Calculated band gaps for crystals that contain indium

This entry lists 8 crystals that contain indium together with their band gaps, which I obtained from LDA calculations in Quantum ESPRESSO. The geometries come from an earlier relaxation with PBEsol. The mean atomic mass is determined by the formula and is not a computed result. Measured band gaps are usually larger than those calculated with LDA.

```
crystal	mean atomic mass (u)	band gap (eV)
YAlIn2N4 (P3m1)	50	0.8
Sc3InN4 (Pm-3m)	38	0.3
CaAlInO4 (R3m)	35	2.1
AlInO3 (C2/m)	38	2.5
InWO2 (R-3m)	83	0.0
GaInSe3 (C2/m)	84	0.0
Al5InSb6 (Pm)	82	0.9
ScInN2 (R-3m)	47	1.8
```

For the 4 entries that contain aluminium, the mean band gap comes to 1.6 eV, compared with 0.5 eV for all others. Crystals with a larger band gap mostly have a lower mean atomic mass, though not without exceptions. Compare Al5InSb6 with Sc3InN4: the first has the larger band gap (0.9 eV against 0.3 eV) and still the higher mean atomic mass (82 u against 38 u).